Elastic constant C11, mean nearest-neighbour distance, band gap and bulk modulus for crystals of space group I-4

For 17 crystals of space group I-4, the elastic constant C11, mean nearest-neighbour distance, band gap and bulk modulus were calculated with PBE in VASP. The values are given below.

```
crystal     C11 (GPa)  mean nearest-neighbour distance (Å)  band gap (eV)  bulk modulus (GPa)
Si9Pb          140.29                                2.397          0.497               77.75
AlGaAg2Te4      56.80                                2.700          0.568               41.54
Ga2HgTe4        37.25                                2.704          0.649               24.88
ZnAg2SiSe4      69.86                                2.430          0.765               51.38
ZnIn2Se4        41.61                                2.543          0.969               28.69
Ga2CdTe4        37.70                                2.701          1.031               25.16
Zn4TeSe2S       78.41                                2.448          1.151               55.46
Ga2CdSe4        47.42                                2.489          1.329               31.74
LiMnAsO4        65.36                                1.819          1.329               50.39
ZnAlInSe4       50.29                                2.471          1.474               33.74
Al5AsP4        130.10                                2.393          1.582               78.52
Li2CdSiTe4      35.34                                2.647          1.657               25.39
AlGa4P5        135.21                                2.381          1.671               77.78
Li2CdSiSe4      46.42                                2.422          2.314               32.98
Sc2CdS4         28.78                                2.471          2.365               23.33
Mg4NbAlO8      116.38                                1.863          3.552               97.47
BPO4           147.90                                1.485          7.261               58.11
```

Mg4NbAlO8 has the highest bulk modulus (97.47 GPa) and Sc2CdS4 the lowest bulk modulus (23.33 GPa). Crystals with a higher elastic constant C11 mostly have a higher bulk modulus as well. BPO4 and Mg4NbAlO8 run against this. BPO4 has the higher elastic constant C11 (147.90 GPa against 116.38 GPa), but its bulk modulus, 58.11 GPa, is lower than the 97.47 GPa of Mg4NbAlO8. Measured band gaps are usually larger than those calculated with PBE.